## Point defects in crystals that contain beryllium: defect formation energy and maximum gap near the Fermi level

The unnamed code was used with PBEsol for all entries. The table holds defect formation energy and maximum gap near the Fermi level. It covers 9 point defects in crystals that contain beryllium.

| crystal | crystal structure | defect | defect formation energy (eV) | max. gap near the Fermi level (eV) |
|---|---|---|---|---|
| BeO | P4_2/mnm | O vacancy, cell of 31 atoms | 1.8 | 4.49 |
| KBe2BO3F2 | R32 | Li interstitial, cell of 37 atoms | 1.6 | 5.94 |
| BeCu2GeTe4 | I-4 | Ge interstitial, cell of 41 atoms | 1.4 | 0.37 |
| BeTe | wurtzite | Be interstitial, cell of 49 atoms | 3.7 | 0.94 |
| BeCd3Se2S2 | Cmm2 | Cd-on-Be antisite, cell of 32 atoms | 0.6 | 1.18 |
| Zn2BeTeSe2 | P3m1 | Zn vacancy (next to 4 Se), cell of 23 atoms | 2.8 | 1.58 |
| BeSnAsP | Cc | P vacancy, cell of 31 atoms | 2.0 | 0.29 |
| Be4CdSe2S3 | R3m | Se-on-S antisite (site 1 of 3), cell of 40 atoms | 0.5 | 2.12 |
| ZnBe2Cd3Te6 | P1 | Zn-on-Cd antisite (site 1 of 3), cell of 36 atoms | −0.1 | 1.37 |

The top value of the defect formation energy belongs to the Be interstitial in BeTe: 3.7 eV. The bottom value belongs to the Zn-on-Cd antisite in ZnBe2Cd3Te6: −0.1 eV. Compare the defect formation energy with the maximum gap near the Fermi level. No clear pattern appears. 3 of the crystals contain cadmium. Their mean defect formation energy is 0.3 eV. For the others it is 2.2 eV.

Two conventions apply. The defects are neutral. Atoms are exchanged with the pure elements.